Calculated band gap and volume per atom are tabulated for 7 crystals of space group R-3. Calculations were done with PBE in GPAW.

```
crystal     band gap (eV)  volume per atom (Å³)
Ba2ZnB6O12           4.78                  12.0
FeCo3Te8             0.00                  20.8
CaTiO3               3.66                  12.4
FeCo3Se8             0.00                  16.6
FeCo3S8              0.00                  13.8
SrSnB2O6             3.69                  12.3
KV2SbO8              2.71                  16.3
```

Where the band gap is larger, the volume per atom is usually smaller. Compare KV2SbO8 (band gap 2.71 eV, volume per atom 16.3 Å³) with FeCo3S8 (band gap 0.00 eV, volume per atom 13.8 Å³). KV2SbO8 has the larger band gap, yet the larger volume per atom. Averaged over the 4 crystals that contain oxygen, the band gap is 3.71 eV. Over the remaining crystals it is 0.00 eV.

Calculations of this kind do not show whether all of these crystals can be made. Some exist only on paper.